The table lists the maximum zone-centre phonon frequency without LO shift, elastic constant C13, shear modulus and volume per atom of 18 crystals that contain arsenic, as calculated with GFN1-xTB in tblite.

```
crystal,"max. phonon at Γ, no LO shift (cm⁻¹)",C13 (GPa),shear modulus (GPa),volume per atom (Å³)
AlB5As2P4 (P3m1),918,57,85.61,13.9
AlB3AsP3 (P3m1),701,49,79.00,14.5
Al4As2PN (P-42m),404,57,29.12,18.9
AlGa7As6P2 (R3),388,33,35.16,21.4
Al3AsP2 (P-4m2),425,54,34.82,21.5
AlIn2As2P5 (R3m),438,11,17.24,22.0
Al4GaAs5 (R3m),366,39,28.25,22.1
Al3Ga2As5 (R3m),359,37,28.77,22.6
Al4In3As3P4 (R3m),417,43,21.80,23.3
Ga3AlAs4 (P-4m2),337,38,25.85,23.4
Al2Ga2SbAs3 (R3m),339,36,25.76,23.9
Ga7SbAs6 (I-4m2),244,43,26.70,24.8
Al2In5As3P4 (R3m),363,42,20.14,25.0
Ga2In3As4P (R3m),361,42,17.00,25.4
AlIn6As3P4 (R3m),372,43,19.52,26.2
In6AsP5 (R3),340,42,23.78,26.9
In4AsP3 (P3m1),346,42,21.75,27.0
In5As4P (I-4),326,49,15.85,27.8
```

When the crystals are compared by shear modulus, those with the higher values are mostly found to have a smaller volume per atom. Ga7SbAs6 and AlIn2As2P5 go against this. Although the shear modulus of Ga7SbAs6 (26.70 GPa) is higher than that of AlIn2As2P5 (17.24 GPa), a larger volume per atom is obtained for Ga7SbAs6: 24.8 Å³ against 22.0 Å³.

For In6AsP5 and Al2In5As3P4, too, the tendency does not hold. The shear modulus of In6AsP5 is higher (23.78 GPa against 20.14 GPa), but a volume per atom of 26.9 Å³ is calculated for In6AsP5, which is larger than the 25.0 Å³ obtained for Al2In5As3P4. The mean shear modulus is 19.64 GPa for the 8 crystals that contain indium and 39.90 GPa for all others.